**Band gaps of crystals that contain cadmium**

We calculated the band gaps of 15 crystals that contain cadmium. The method was PBEsol0, and the program was VASP. The structures used here come from an earlier relaxation with PBEsol. Unlike the other columns, the mean atomic mass follows directly from the formula.

| crystal | band gap (eV) | mean atomic mass (u) |
|---|---|---|
| BeCdSeS (R3m) | 3.57 | 58.1 |
| CdAg2GeSe4 (I-42m) | 1.40 | 89.6 |
| Zn4CdTeS4 (Cm) | 1.73 | 63.0 |
| VCdAsO6 (P-1) | 3.54 | 37.1 |
| CdHgO2 (P3m1) | 0.60 | 86.2 |
| Cd2GeSnO6 (R3) | 3.22 | 51.2 |
| Cd5Te4S (R3m) | 1.71 | 110.5 |
| TaVCdO6 (P-1) | 4.44 | 48.9 |
| ZnCdO2 (P3m1) | 2.07 | 52.4 |
| CdAg2GeSe4 (P1) | 1.29 | 89.6 |
| HgCdSe2 (P-4m2) | 1.22 | 117.7 |
| ZnCdSeS (R3m) | 2.79 | 72.2 |
| CdZnS2 (P-4m2) | 3.20 | 60.5 |
| ZnCdO2 (P-4m2) | 2.04 | 52.4 |
| CdAg2GeSe4 (Aem2) | 1.40 | 89.6 |

Of all crystals here, TaVCdO6 has the largest band gap. Its value is 4.44 eV. The smallest band gap belongs to CdHgO2, with 0.60 eV. Crystals with a higher mean atomic mass mostly have a smaller band gap. There are exceptions. Compare Cd5Te4S and CdHgO2: mean atomic mass 110.5 u and 86.2 u, band gap 1.71 eV and 0.60 eV. Here the crystal with the higher mean atomic mass has the larger band gap, against the trend. Compare CdZnS2 with ZnCdO2 (P-4m2) as well. Their mean atomic masses are 60.5 u and 52.4 u, so the mean atomic mass of CdZnS2 is higher. Their band gaps are 3.20 eV and 2.04 eV. The band gap of CdZnS2 is thus larger, which again goes against the trend. Split the table in two. The 3 crystals that contain silver have a mean band gap of 1.36 eV. The remaining ones average 2.51 eV.